Survey of surface energy and mean nearest-neighbour distance in films with (010) faces

Here are 10 films with (010) faces with their surface energy and mean nearest-neighbour distance. Every value was computed with CHGNet 0.3.0+D3(BJ), and the runs were done in the chgnet package.

```
crystal            crystal structure    film  surface energy (J/m²)  mean nearest-neighbour distance (Å)
TaNbO5(010)                   P2_1/m   9.6 Å                   0.75                               1.8870
AlGa4InN6(010)                    Cm   9.8 Å                   1.35                               1.9160
SiGeO4(010)                     Cmmm  12.4 Å                   1.15                               1.8018
MgZn2CdO4(010)                  Amm2   4.0 Å                   2.18                               1.9694
Cd2SnO4(010)                    Pbam   5.0 Å                   0.95                               2.1085
GeSnO4(010)                     Cmmm   9.8 Å                   1.20                               1.9405
Al2Ga2SbAsP2(010)                 Cm  10.0 Å                   0.62                               2.3827
ZrHfO4(010)                   P2_1/m   3.6 Å                   1.04                               2.0064
HfO2(010)                     Pca2_1  10.0 Å                   1.88                               2.0573
TiPtSi(010)                     Pnma   7.6 Å                   1.63                               2.4590
```

In this table, the surface energy and the mean nearest-neighbour distance show no clear relation to each other. The highest surface energy belongs to MgZn2CdO4(010) and the lowest surface energy to Al2Ga2SbAsP2(010), with 2.18 J/m² and 0.62 J/m² respectively.